# Formation energy, mean nearest-neighbour distance and density across crystals that contain chlorine

MACE 0.3.16 calculations at the MACE-MPA-0 level gave the formation energy, mean nearest-neighbour distance and density of the 14 crystals that contain chlorine listed here. The column for mean atomic mass is derived from the formula alone.

```
crystal        structure  formation energy (eV/atom)  mean atomic mass (u)  mean nearest-neighbour distance (Å)  density (g/cm³)
RbClO4              Cmcm                       −0.83                    31                                 1.71             2.49
AlCl3          ReO3 type                       −1.37                    33                                 2.35             2.14
La2B4BrClO8           P1                       −2.85                    35                                 1.68             4.10
CuCl           rock salt                       −0.30                    49                                 2.57             4.83
K4Na4I3ClO2         Amm2                       −1.40                    50                                 2.59             2.69
RbKInCuCl6          R-3m                       −1.43                    52                                 2.75             3.21
Cu3Ag2BrCl4          R3m                       −0.47                    63                                 2.43             4.47
CsRbAgSbCl6        F-43m                       −1.40                    66                                 2.92             3.44
SrCaBr3Cl            R3m                       −2.28                    67                                 3.03             3.57
Cu2ICl              R-3m                       −0.14                    72                                 2.70             5.91
SnPbBiSbCl2O4         Cm                       −1.43                    79                                 2.43             6.63
In3ICl2            P-6m2                       −0.78                    90                                 3.31             4.01
Tl2PdCl4          P4/mmm                       −0.95                    94                                 2.64             4.64
Hg2BiCl              R3m                       −0.17                   161                                 2.85             7.28
```

The mean nearest-neighbour distance is largest for In3ICl2 (3.31 Å) and smallest for La2B4BrClO8 (1.68 Å). Crystals with a larger mean nearest-neighbour distance mostly have a higher mean atomic mass. One exception: RbKInCuCl6 has a larger mean nearest-neighbour distance than SnPbBiSbCl2O4 (2.75 Å against 2.43 Å), while its mean atomic mass is lower (52 u against 79 u). Another pair runs against the tendency: CsRbAgSbCl6 has the larger mean nearest-neighbour distance (2.92 Å, against 2.64 Å for Tl2PdCl4) but the lower mean atomic mass (66 u, against 94 u).